Calculated formation energy, density and volume per atom for crystals of space group P6/mmm

We calculated the formation energy, density and volume per atom of 11 crystals of space group P6/mmm with PET-OMat-S. The runs were done in UPET. The table below collects the results. The calculations do not produce the mean atomic mass. We obtain it from the formula of each crystal.

```
crystal,formation energy (eV/atom),density (g/cm³),volume per atom (Å³),mean atomic mass (u)
ScZn3C2,0.70,5.869,12.50,44.19
ZrCo6Ge6,-0.34,8.480,13.26,67.74
LuCo6Ge6,-0.35,9.172,13.43,74.18
SrZrNi10,-0.13,7.867,13.47,63.81
RbC8,-0.15,2.405,13.93,20.17
BaHfIr6Si4,-0.59,13.042,16.78,131.79
LaPt5,-0.79,16.253,18.97,185.72
Hf4Al3,-0.36,9.836,19.17,113.56
KCo2Hg9,0.14,10.838,25.05,163.52
BaRu2,0.44,7.207,26.07,113.16
In2Bi,0.05,8.008,30.32,146.21
```

Crystals with a higher density tend to have a higher mean atomic mass. The trend is not strict. ZrCo6Ge6 and BaRu2 form an exception. ZrCo6Ge6 leads in density, with 8.480 g/cm³ against 7.207 g/cm³. Its mean atomic mass is lower nonetheless, with 67.74 u against 113.16 u. Of BaRu2 and ZrCo6Ge6, BaRu2 has the heavier atoms, yet it is the less dense of the two. Its atoms take up more room, with a volume per atom of 26.07 Å³ against 13.26 Å³. Density is the mean atomic mass divided by the volume per atom. The larger volume per atom of BaRu2 therefore accounts for the difference. The density spans from 2.405 g/cm³ for RbC8 to 16.253 g/cm³ for LaPt5.